The table lists the density of states near the Fermi level and work function of 12 films with (110) faces, calculated at the rev-vdW-DF2 level with CP2K. The geometries used here were obtained from an earlier relaxation with PBE.

| crystal | crystal structure | film | DOS within 0.2 eV of the Fermi level (states/eV per atom) | work function (eV) |
|---|---|---|---|---|
| PdPt(110) | I4_1/amd | 7.0 Å | 2.03 | 5.1 |
| WSiGe(110) | I4mm | 6.9 Å | 0.65 | 4.6 |
| Al2CuIr(110) | Cmme | 6.5 Å | 0.50 | 5.0 |
| TiNb2CN2(110) | I4mm | 4.4 Å | 0.59 | 3.6 |
| ZrN(110) | rock salt | 8.1 Å | 0.55 | 3.2 |
| ZrTiSi2Ge2(110) | F222 | 11.0 Å | 0.50 | 4.1 |
| NaLi2Ga2AgH4(110) | – | 8 Å, Ag at the surface | 0.08 | 3.6 |
| MoB4(110) | Immm | 5.1 Å | 0.39 | 5.1 |
| LiGa2Pd(110) | Heusler | 6.6 Å | 0.39 | 4.3 |
| TiWSi4(110) | F222 | 8.2 Å | 0.52 | 4.5 |
| Zr2HfN3(110) | I4/mmm | 4.6 Å | 0.47 | 2.8 |
| MgAlAg2(110) | Heusler | 6.9 Å | 0.35 | 4.5 |

The highest density of states near the Fermi level in the table, 2.03 states/eV per atom, belongs to PdPt(110), and the lowest, 0.08 states/eV per atom, to NaLi2Ga2AgH4(110). Within this table, no clear relation between the density of states near the Fermi level and the work function is apparent.